Comparing net spin moment per atom and density of states near the Fermi level across films with (100) faces

The table below lists the net spin moment per atom and density of states near the Fermi level of 11 films with (100) faces, and every value in it was calculated with PBE in the unnamed plane-wave code.

```
crystal            crystal structure                     film  net moment per atom (μB)  DOS within 0.2 eV of the Fermi level (states/eV per atom)
TiVO4(100)                     I-4m2                    5.6 Å                     0.130                                                       0.26
NbMnGe4(100)                    C2/m                   12.6 Å                     0.330                                                       0.57
Mn4Al2SbAs(100)                    –  10 Å, As at the surface                     1.304                                                       0.65
NbMnGe2Sn2(100)                    –   8 Å, Sn at the surface                     0.344                                                       0.67
Mn2AlSb(100)                    P2_1                   14.8 Å                     1.234                                                       0.69
Mn3Fe3Ge8Pb4(100)                  –   9 Å, Pb at the surface                     0.621                                                       0.76
Fe7Ru2C3(100)                      –   8 Å, Ru at the surface                     1.277                                                       0.92
Y5Mn5Al3Pb2(100)                   –  10 Å, Pb at the surface                     0.853                                                       0.95
YMnAl(100)                         –  10 Å, Al at the surface                     0.897                                                       0.97
FeNi(100)                       C2/m                   16.5 Å                     1.657                                                       0.99
FeCo(100)                          –   8 Å, Fe at the surface                     2.251                                                       1.06
```

As a rule of thumb for this table, a higher density of states near the Fermi level mostly comes with a larger net spin moment per atom, even if not every pair of crystals follows it. Not every pair follows the trend, however. Y5Mn5Al3Pb2(100) has a higher density of states near the Fermi level than Mn4Al2SbAs(100), with 0.95 states/eV per atom compared with 0.65 states/eV per atom, but its net spin moment per atom of 0.853 μB is smaller than the 1.304 μB of Mn4Al2SbAs(100). The mean net spin moment per atom is 0.432 μB for the 3 crystals that contain germanium and 1.200 μB for the crystals that remain.